We have now calculated the minimum direct gap, ionisation energy, mean nearest-neighbour distance and electron affinity for 15 films with (010) faces that contain sulfur, using r2SCAN in the unnamed plane-wave code, and the results are collected in the table.

```
crystal          crystal structure                    film  minimum direct gap (eV)  ionisation energy (eV)  mean nearest-neighbour distance (Å)  electron affinity (eV)
Ba2SrS3(010)                  Immm                   9.3 Å                     2.67                    4.49                                 3.08                    1.81
Pb7Se2S5(010)                 C2/m                   8.5 Å                     0.83                    4.57                                 2.75                    3.74
Pb3Se2S(010)                  Immm                   6.0 Å                     1.79                    4.60                                 2.75                    2.81
YS2(010)                      C2/m                   6.4 Å                     1.95                    4.80                                 2.48                    2.93
Cd4PbS5(010)                  C2/m                   5.8 Å                     0.22                    4.89                                 2.66                    4.67
SrS3(010)                     Aea2                  12.1 Å                     1.51                    5.05                                 2.31                    3.55
Mg6Se5S(010)                  C2/m                  17.2 Å                     1.75                    5.16                                 2.63                    3.40
Na2In3AgS6(010)               C2/m                  11.3 Å                     2.45                    5.52                                 2.54                    3.24
BaTiAg2S4(010)                I222                  10.5 Å                     1.05                    5.65                                 2.43                    4.60
SrSO3(010)                  P2_1/m                   7.9 Å                     4.61                    5.88                                 1.73                    1.36
Cd2HgSeS2(010)                  Cm                   4.1 Å                     2.04                    5.97                                 2.49                    3.93
InAgS2(010)                 Pna2_1                   8.2 Å                     1.65                    6.10                                 2.44                    4.45
In3BiS6(010)                P2_1/m                   7.7 Å                     1.70                    6.34                                 2.48                    4.70
KCSN(010)                     Pbcm                   6.6 Å                     4.87                    6.39                                 1.69                    1.51
Zr2SO3(010)                      –  10 Å, S at the surface                     2.58                    7.25                                 2.18                    4.68
```

On the whole, the ionisation energy goes down as the mean nearest-neighbour distance goes up, although some crystals may not fit the trend. A case that breaks the pattern is Cd2HgSeS2(010) next to SrS3(010). Its mean nearest-neighbour distance is larger, 2.49 Å compared with 2.31 Å, and still its ionisation energy is higher, 5.97 eV compared with 5.05 eV. A further exception is Mg6Se5S(010) compared with YS2(010). Although the mean nearest-neighbour distance of Mg6Se5S(010) is larger (2.63 Å versus 2.48 Å), its ionisation energy is higher (5.16 eV versus 4.80 eV). Compare YS2(010) and InAgS2(010). Their mean nearest-neighbour distance values, 2.48 Å and 2.44 Å, are nearly equal, whereas their ionisation energy values, 4.80 eV and 6.10 eV, are clearly apart. None of the other crystals reaches the mean nearest-neighbour distance of Ba2SrS3(010), which is 3.08 Å, and none goes below that of KCSN(010), which is 1.69 Å.